For 13 point defects in crystals that contain silicon, we calculated the change in volume per atom and distance to the site's neighbours. The calculations used PBEsol and were carried out in GPAW.

| crystal | crystal structure | defect | change in volume (%) | mean distance to neighbours (Å) |
|---|---|---|---|---|
| Si3GeC2 | I-4m2 | 10% N | −1.5 | 1.89 |
| MoSiN2 | P3m1 | 25% Sn | 6.6 | 2.00 |
| SiC | P3m1 | 20% B | 4.0 | 2.01 |
| Si4Ge5Sn | Cm | C-doped, cell of 30 atoms | −4.4 | 2.06 |
| Si3Ge2 | R3m | B-doped, cell of 30 atoms | −3.0 | 2.08 |
| Si5Ge | C2/m | 5% As | 0.4 | 2.45 |
| Si5C | P-6m2 | Sn-doped, cell of 36 atoms | 1.6 | 2.48 |
| NiSi | P2_13 | 25% Au | 14.1 | 2.56 |
| PdPt3Si2Ge2 | Pm | 12.5% As | 1.0 | 2.60 |
| Si3Ge5 | P3m1 | 8.33% Sb | 2.2 | 2.63 |
| NbSi2 | I4/mmm | Ge-doped, cell of 27 atoms | 0.6 | 2.71 |
| ZrSiS | P4/nmm | Sb-doped, cell of 24 atoms | 2.4 | 2.75 |
| Mo4Si3Ge5 | Pm | 20% As | 0.4 | 2.77 |

- Of all the crystals here, Mo4Si3Ge5 with 20% As has the largest distance to the site's neighbours, at 2.77 Å. Si3GeC2 with 10% N has the smallest, at 1.89 Å.
- The distance to the site's neighbours and the change in volume per atom do not follow each other in any obvious way.
- On average, the distance to the site's neighbours is 2.13 Å for the 3 crystals that contain carbon. For the rest, it is 2.46 Å.